With HSE06 in the unnamed plane-wave code, the minimum direct gap, minimum optical phonon frequency and volume per atom were calculated for 6 crystals that contain copper. The table collects the results.

| crystal | structure | minimum direct gap (eV) | min. optical phonon at Γ (cm⁻¹) | volume per atom (Å³) |
|---|---|---|---|---|
| GaCuSe2 | I-42d | 1.359 | 63.92 | 22.163 |
| Al2Cu2SeS3 | C2 | 2.859 | 73.22 | 19.439 |
| Cu2ZnSnS4 | I-4 | 1.434 | 75.07 | 20.217 |
| Cu3As | ReO3 type | 1.716 | −74.70 | 24.229 |
| AlCuO2 | P6_3/mmc | 3.951 | 71.29 | 9.958 |
| CuBiS2 | I-42d | 1.508 | −59.87 | 24.712 |

The largest volume per atom in the table belongs to CuBiS2, at 24.712 Å³, and the smallest to AlCuO2, at 9.958 Å³. On the whole, minimum optical phonon frequency and volume per atom move in opposite directions: where the minimum optical phonon frequency is higher, the volume per atom tends to be smaller. One exception is Cu2ZnSnS4: its minimum optical phonon frequency is higher than that of AlCuO2 (75.07 cm⁻¹ against 71.29 cm⁻¹), yet its volume per atom is larger, at 20.217 Å³ against 9.958 Å³.

Phonon frequencies below zero in this table are imaginary frequencies written with a minus sign. They show that the structure is not stable in this form.